# Calculated elastic constant C11, shear modulus and longitudinal speed of sound for crystals that contain manganese

Here are 16 crystals that contain manganese with their elastic constant C11, shear modulus and longitudinal speed of sound. These values come from PET-OMat-S calculations run in UPET 0.3.1. The mean atomic mass is listed for reference. It is fixed by the composition, not computed.

| crystal | structure | C11 (GPa) | mean atomic mass (u) | shear modulus (GPa) | longitudinal speed of sound (km/s) |
|---|---|---|---|---|---|
| MnB | I4_1/amd | 379 | 32.87 | 161 | 8.3 |
| Mn4Al5Co | P4/mmm | 305 | 41.36 | 91 | 7.1 |
| Mn8N | Fm-3m | 243 | 50.39 | 100 | 5.9 |
| MnCrGeP | P3m1 | 173 | 52.63 | 81 | 5.7 |
| Mg2Mn2N | P4/mmm | 132 | 34.50 | 47 | 5.6 |
| Mn6FeCu | Pm-3 | 285 | 56.13 | 87 | 5.3 |
| Zr2VMn4W | R-3m | 256 | 79.62 | 66 | 5.3 |
| Mn6GaGe | P4/mmm | 279 | 59.00 | 61 | 5.3 |
| MnFeCoNi | P4mm | 246 | 57.10 | 99 | 4.9 |
| MnFe2Ni5Pd4 | P4mm | 198 | 73.81 | 80 | 4.9 |
| Mn4Ga5Ni | P4/mmm | 201 | 62.71 | 61 | 4.8 |
| HfMn6Ga6 | P6/mmm | 183 | 71.27 | 64 | 4.8 |
| MnFeW2 | P4/mmm | 274 | 119.62 | 56 | 4.6 |
| MnAlSbS | R3m | 86 | 58.94 | 21 | 4.5 |
| MnCdSe2 | R3m | 67 | 81.32 | 13 | 3.6 |
| MnRhBiAs | P3m1 | 97 | 110.44 | 25 | 3.4 |

The highest elastic constant C11 in the table belongs to MnB (379 GPa). The lowest belongs to MnCdSe2 (67 GPa). Shear modulus and elastic constant C11 broadly move in the same direction in this set: a higher shear modulus tends to come with a higher elastic constant C11. For MnCrGeP and MnFeW2, the shear modulus is 81 GPa and 56 GPa, and the elastic constant C11 is 173 GPa and 274 GPa. Here the crystal with the higher shear modulus has the lower elastic constant C11, against the tendency.